**Calculated Poisson's ratio and maximum zone-centre phonon frequency without LO shift of crystals of space group R-3m**

This table gives the Poisson's ratio and maximum zone-centre phonon frequency without LO shift of 13 crystals of space group R-3m. The figures were calculated, using r2SCAN within the unnamed code.

```
crystal   Poisson's ratio  max. phonon at Γ, no LO shift (cm⁻¹)
Re2W3               0.286                                 184.6
LiBiTe2             0.252                                 186.9
ScInTe2             0.226                                 236.5
Nb2W3               0.327                                 248.1
Sn2SeS3             0.233                                 311.6
Hf2Ni3S2            0.314                                 349.8
Ti2Ni3S2            0.313                                 395.2
Y2C                 0.300                                 401.2
Mg2Ni3B             0.269                                 420.0
SiGe                0.203                                 489.5
LaAgO2              0.392                                 575.4
LiCoO2              0.242                                 609.2
SnN3                0.291                                1019.2
```

In this table there is no clear relation between the maximum zone-centre phonon frequency without LO shift and the Poisson's ratio.